Below, the volume per atom, minimum direct gap and density of 8 crystals of four elements are shown. These values were obtained from PBEsol calculations in VASP. The mean atomic mass is not a result of the calculations. It follows from the formula. It cannot be concluded from calculations of this kind that every crystal listed can be made. Some of them exist only on paper.

```
crystal,volume per atom (Å³),mean atomic mass (u),minimum direct gap (eV),density (g/cm³)
Ga4InSb4P (I-4),27.6,91.2,0.15,5.5
Al3GaAs3P (Pm),22.2,50.8,1.23,3.8
YGa2InN4 (I-4m2),11.7,49.9,0.28,7.1
Al2Ga2AsP3 (P3m1),20.9,45.2,1.31,3.6
Y2VGaO7 (Cm),14.3,37.3,3.01,4.3
CuH2ClO (Cmcm),11.5,23.4,1.48,3.4
CaTi4P6O24 (R-3),13.0,22.9,2.93,2.9
NaP2HO6 (R32),7.3,18.2,1.96,4.1
```

The volume per atom ranges from 7.3 Å³ for NaP2HO6 to 27.6 Å³ for Ga4InSb4P. The mean atomic mass and the volume per atom tend to rise together. A higher mean atomic mass is mostly found with a larger volume per atom.

YGa2InN4 is an exception. Its mean atomic mass is higher than that of Y2VGaO7 (49.9 u against 37.3 u). Yet its volume per atom, 11.7 Å³, is smaller than that of Y2VGaO7, 14.3 Å³. The crystals that contain oxygen number 4. A mean volume per atom of 11.5 Å³ is found for them, against 20.6 Å³ for the rest.